# Mean nearest-neighbour distance and elastic constant C12 across crystals of space group P4/mmm

Below are mean nearest-neighbour distance and elastic constant C12 of 19 crystals of space group P4/mmm. None of the values is measured. They were computed in SevenNet with SevenNet-l3i5.

```
crystal,mean nearest-neighbour distance (Å),C12 (GPa)
CrAl5CuW,2.6459,167
TaNbO4F2,1.9759,224
CsLaBi2O7,2.2639,29
Ba2HfGeO6,2.1673,88
FePd6Pt,2.7277,130
Ni3PtSi8,2.3626,128
SrCaCu2Se4,2.6331,44
Ba2ScBiO6,2.2793,56
ZnCdSn2O4,2.4127,105
Al2CoRu,2.5325,132
CoNi3Ge8,2.4432,88
Co3PdPt2,2.6592,66
TaCuIr2,2.7083,179
NbAlPb2O6,2.1123,100
BaCaZr2O6,2.2636,80
Nd2Ti2SeO5,2.1864,133
TiVCN,2.0900,222
SrHfAl2O6,1.9884,147
NbTeF2,2.2383,20
```

TaNbO4F2 has the highest elastic constant C12 in the table: 224 GPa. NbTeF2 has the lowest: 20 GPa. In this set, the mean nearest-neighbour distance does not follow the elastic constant C12 in any clear way.